Table of densities of states near the Fermi level for 6 crystals of space group P3m1. The calculations were done in GPAW with PBEsol+D3. The structures used here were relaxed with PBE+D3(BJ) first. For the mean atomic mass, the formula is all we need, so it isn't a result of the calculations.

```
crystal   DOS within 0.2 eV of the Fermi level (states/eV per atom)  mean atomic mass (u)
GaBPN                                                          0.22                 31.38
InBPN                                                          0.22                 42.65
InAuAsCl                                                       0.43                105.54
InAuAsBr                                                       0.48                116.65
HgSnSe3                                                        0.52                111.24
InAuAsI                                                        0.52                128.40
```

On the whole, crystals with a higher density of states near the Fermi level also have a higher mean atomic mass, though not every pair follows this. Not every pair follows it. For HgSnSe3 the density of states near the Fermi level is 0.52 states/eV per atom and for InAuAsBr it is 0.48 states/eV per atom, but the mean atomic mass of HgSnSe3 (111.24 u) is lower than that of InAuAsBr (116.65 u). Swapping one element for the next one down its group raises the density of states near the Fermi level each time: InAuAsCl 0.43 states/eV per atom, InAuAsBr 0.48 states/eV per atom, InAuAsI 0.52 states/eV per atom.